**Band gap and mean nearest-neighbour distance of crystals that contain cadmium**

The table lists band gap and mean nearest-neighbour distance for 11 crystals that contain cadmium, calculated with PBEsol+U in Quantum ESPRESSO. The mean atomic mass depends only on the formula of a crystal and is therefore not part of the calculated results.

| crystal | mean atomic mass (u) | band gap (eV) | mean nearest-neighbour distance (Å) |
|---|---|---|---|
| Zn3CdSe4 (P-4m2) | 78 | 0.978 | 2.47 |
| ZnCdO2 (Cmmm) | 52 | 0.237 | 2.02 |
| CdO (zinc blende) | 64 | 0.000 | 2.19 |
| ZnCd3Te4 (P-43m) | 114 | 0.756 | 2.72 |
| Cd4Se3S (P-43m) | 90 | 0.547 | 2.58 |
| MgCd2O3 (P-3m1) | 50 | 0.587 | 2.25 |
| ZnCd3S4 (P-43m) | 66 | 1.216 | 2.42 |
| ZnCd3Te2S2 (Cmm2) | 90 | 0.479 | 2.51 |
| CdS (zinc blende) | 72 | 0.971 | 2.53 |
| AlCdSbSe (R3m) | 85 | 0.401 | 2.55 |
| MgZn2CdO4 (Amm2) | 41 | 0.853 | 1.99 |

- The largest mean nearest-neighbour distance in the table belongs to ZnCd3Te4 (2.72 Å), the smallest to MgZn2CdO4 (1.99 Å).
- As a rule, though not without exceptions, the mean nearest-neighbour distance is larger for crystals whose mean atomic mass is higher.
- The tendency does not hold for ZnCd3Te2S2 and AlCdSbSe. Although the mean atomic mass of ZnCd3Te2S2 is higher (90 u compared with 85 u), its mean nearest-neighbour distance of 2.51 Å is smaller than the 2.55 Å of AlCdSbSe.